### Table of net spin moment per atom, density of states near the Fermi level and density for crystals of space group P-4m2

Here are net spin moment per atom, density of states near the Fermi level and density for 13 crystals of space group P-4m2. The calculations used PBEsol and were carried out in Quantum ESPRESSO. The mean atomic mass is not a result of the calculations. It follows from the formula.

| crystal | net moment per atom (μB) | DOS within 0.2 eV of the Fermi level (states/eV per atom) | mean atomic mass (u) | density (g/cm³) |
|---|---|---|---|---|
| MnFe3CoPd3 | 1.8 | 1.0 | 75 | 9.7 |
| Fe2Co3Ni3 | 1.5 | 0.7 | 58 | 9.1 |
| MnCoNi3Pt3 | 1.1 | 1.0 | 109 | 14.4 |
| FeCoNi3Pt3 | 1.0 | 1.2 | 110 | 14.6 |
| MnCoPd3Pt3 | 1.0 | 1.2 | 127 | 14.9 |
| Fe3Cu3Sb2 | 0.9 | 0.7 | 75 | 9.2 |
| Mn3In2Ru3C2 | 0.6 | 0.7 | 72 | 9.5 |
| Co3Cu3Sb2 | 0.4 | 0.9 | 76 | 9.7 |
| NbVO4 | 0.3 | 0.4 | 35 | 5.9 |
| VFeN2 | 0.2 | 0.8 | 34 | 5.7 |
| TiNbO4 | 0.2 | 0.7 | 34 | 5.6 |
| Y2Co2S3O3 | 0.1 | 0.6 | 44 | 5.0 |
| La2CoCuSb4 | 0.1 | 0.7 | 111 | 7.8 |

The mean net spin moment per atom is 0.2 μB for the 3 crystals that contain oxygen. For the remaining crystals it is 0.9 μB. Where the density is higher, the net spin moment per atom is usually larger too. MnCoPd3Pt3 and MnFe3CoPd3 are one exception to this. The density of MnCoPd3Pt3 is higher (14.9 g/cm³ against 9.7 g/cm³). Its net spin moment per atom is smaller (1.0 μB against 1.8 μB).